Computed lattice parameter c and band gap for crystals of space group Cm

Calculated values of lattice parameter c and band gap are given below for 9 crystals of space group Cm. All calculations were performed with vdW-DF3-opt2 in Quantum ESPRESSO.

| crystal | c (Å) | band gap (eV) |
|---|---|---|
| BaSr3CaO5 | 8.1605 | 2.603 |
| Ba2Sr2CaO5 | 8.2910 | 2.436 |
| Ba3SrCaO5 | 8.3867 | 2.303 |
| Zn3Al3SbAs2Se3 | 7.0438 | 0.826 |
| Zn3Al3Sb2AsSe3 | 7.1297 | 0.435 |
| Au2GeSe3 | 6.8502 | 0.000 |
| Cu2GeSe3 | 6.8045 | 0.000 |
| Li2GeSe3 | 6.7839 | 0.000 |
| AlGaW2S8 | 6.0779 | 0.000 |

Among the listed crystals, 3 contain calcium. Their mean band gap is 2.447 eV, compared with 0.210 eV for the rest. Where the lattice parameter c is larger, the band gap is usually larger too. One exception is given by Ba3SrCaO5 and BaSr3CaO5, with values of lattice parameter c of 8.3867 Å and 8.1605 Å and values of band gap of 2.303 eV and 2.603 eV. Here the crystal with the larger lattice parameter c, Ba3SrCaO5, has the smaller band gap.